Computed elastic constant C44, transverse speed of sound and elastic constant C33 of crystals of space group I4mm

For 13 crystals of space group I4mm, the table gives the elastic constant C44, transverse speed of sound and elastic constant C33 that SevenNet yields at the SevenNet-l3i5 level.

| crystal | C44 (GPa) | transverse speed of sound (km/s) | C33 (GPa) |
|---|---|---|---|
| WSiGe | 109 | 2.944 | 494.8 |
| TaNbCrC3 | 101 | 4.018 | 579.8 |
| TiWGe | 81 | 2.559 | 333.7 |
| TaNb3Ge4Sb2As2 | 71 | 2.716 | 221.5 |
| VWGe | 59 | 1.927 | 158.9 |
| CoNiRuSi6 | 58 | 2.461 | 195.3 |
| Al4CoNiPd2 | 54 | 2.152 | 182.8 |
| Zr4Ti4CdAg3 | 40 | 2.018 | 156.0 |
| TaNb3Zn2Ge4Sb2 | 38 | 2.357 | 219.3 |
| Zr4Ti4ZnAg3 | 36 | 1.966 | 155.3 |
| TaNb3In2Ge4Sb2 | 34 | 2.125 | 148.9 |
| Al4CoNiAg2 | 29 | 1.781 | 151.8 |
| SnPbTeO2 | 10 | 1.412 | 42.8 |

Where the elastic constant C33 is higher, the elastic constant C44 is usually higher too. TaNb3Zn2Ge4Sb2 and VWGe run against this tendency: TaNb3Zn2Ge4Sb2 has the higher elastic constant C33 of the two (219.3 GPa against 158.9 GPa), yet its elastic constant C44, 38 GPa, is lower than that of VWGe, 59 GPa.

Such calculations cannot settle whether each crystal here can be made, and a few of them exist only on paper.